# Elastic constant C12, formation energy and elastic constant C11 for a set of crystals that contain copper

Each row is one of 17 crystals that contain copper. The columns give the elastic constant C12, formation energy and elastic constant C11. These were calculated in MACE 0.3.16 with MACE-MPA-0.

```
crystal	structure	C12 (GPa)	formation energy (eV/atom)	C11 (GPa)
Ca2GaCuTe4	I-42m	26	-0.7657	31.25
BaNiCuP2	I-4m2	23	-0.6505	148.49
KVCu3S4	P-43m	34	-0.6392	69.71
GaCuS2	P6_3/mmc	43	-0.3868	90.32
La2GaCu	P4/mmm	34	-0.3614	67.75
CoNi3Cu2Sn6	P-3m1	84	-0.1363	135.96
Ti5Cu3	P4/mmm	94	-0.0985	176.62
TiAlCu	P3m1	76	-0.0562	118.65
Ti4NiCu5	P4/mmm	138	-0.0426	132.89
AlCd2Cu5	I4/mmm	36	-0.0416	178.67
AlCo6Cu	P4/mmm	150	-0.0255	217.60
Al3CuAg	R3m	70	-0.0211	120.45
CoCu3	R-3m	108	0.0771	246.87
Cu3Ag3Sn2	R3m	102	0.0976	94.85
InCu	CsCl type	80	0.1346	75.27
Cu2AgIr	I-4m2	163	0.3081	149.97
Ta3Cu2	P-3m1	202	0.4484	188.95
```

The formation energy and the elastic constant C12 tend to rise together. A higher formation energy mostly goes with a higher elastic constant C12. The tendency does not hold for InCu and Ti4NiCu5. The formation energy of InCu is higher (0.1346 eV/atom, against -0.0426 eV/atom for Ti4NiCu5). Its elastic constant C12 is lower (80 GPa, against 138 GPa). The trend likewise fails for AlCd2Cu5 and CoNi3Cu2Sn6. With -0.0416 eV/atom, AlCd2Cu5 has a higher formation energy than CoNi3Cu2Sn6 at -0.1363 eV/atom. But AlCd2Cu5 has a lower elastic constant C12: 36 GPa against 84 GPa. The largest value of the formation energy is 0.4484 eV/atom, for Ta3Cu2. The smallest is -0.7657 eV/atom, for Ca2GaCuTe4.